**Computed maximum atomic spin moments for crystals that contain nitrogen**

The table lists the maximum atomic spin moments of 10 crystals that contain nitrogen, calculated with HSE06 in the unnamed plane-wave code. These calculations start from structures relaxed with PBE. Mean atomic masses follow from the composition and are not outputs of the calculations.

<table>
<tr><th>crystal</th><th>structure</th><th>max. spin moment of an atom (μB)</th><th>mean atomic mass (u)</th></tr>
<tr><td>ZrVN2</td><td>Pmm2</td><td>0.879</td><td>42.55</td></tr>
<tr><td>Ni8CN</td><td>Fm-3m</td><td>0.963</td><td>49.56</td></tr>
<tr><td>TiPbN2</td><td>P-6m2</td><td>0.996</td><td>70.77</td></tr>
<tr><td>VNCl</td><td>Cmmm</td><td>1.198</td><td>33.47</td></tr>
<tr><td>Nb4VN5</td><td>I4/mmm</td><td>1.560</td><td>49.26</td></tr>
<tr><td>ZrNbVN3</td><td>I4mm</td><td>1.729</td><td>46.18</td></tr>
<tr><td>Co3RuN</td><td>C2</td><td>2.084</td><td>58.38</td></tr>
<tr><td>Nb4CrN5</td><td>C2/m</td><td>2.412</td><td>49.37</td></tr>
<tr><td>ZrTi3CrN5</td><td>I4mm</td><td>2.453</td><td>35.69</td></tr>
<tr><td>Zn2Fe6BN</td><td>P4/mmm</td><td>2.693</td><td>49.06</td></tr>
</table>

Knowing the mean atomic mass of a crystal in this table says little about its maximum atomic spin moment. The 4 crystals that contain vanadium have a mean maximum atomic spin moment of 1.341 μB, the others one of 1.933 μB.